Table of maximum zone-centre phonon frequency without LO shift, volume per atom and Young's modulus for crystals of space group Pmn2_1 that contain oxygen

The table lists 6 crystals of space group Pmn2_1 that contain oxygen with their maximum zone-centre phonon frequency without LO shift, volume per atom and Young's modulus. All values were calculated with PET-MAD-S 1.6 in UPET.

| crystal | max. phonon at Γ, no LO shift (cm⁻¹) | volume per atom (Å³) | Young's modulus (GPa) |
|---|---|---|---|
| TiWO5 | 993 | 13.085 | 137 |
| Li3BiO4 | 644 | 11.905 | 81 |
| TaNbO4 | 658 | 11.774 | 227 |
| NbMoO4 | 686 | 11.386 | 239 |
| TiNbO4 | 684 | 11.080 | 233 |
| TiWO4 | 713 | 10.781 | 295 |

The highest Young's modulus in the table belongs to TiWO4, at 295 GPa. The lowest belongs to Li3BiO4, at 81 GPa. The volume per atom and the Young's modulus tend to move in opposite directions. Where the volume per atom is larger, the Young's modulus is mostly lower. TiWO5 and Li3BiO4 form an exception. The volume per atom of TiWO5 is 13.085 Å³, against 11.905 Å³ for Li3BiO4. The Young's modulus of TiWO5 is 137 GPa, which is higher than the 81 GPa of Li3BiO4.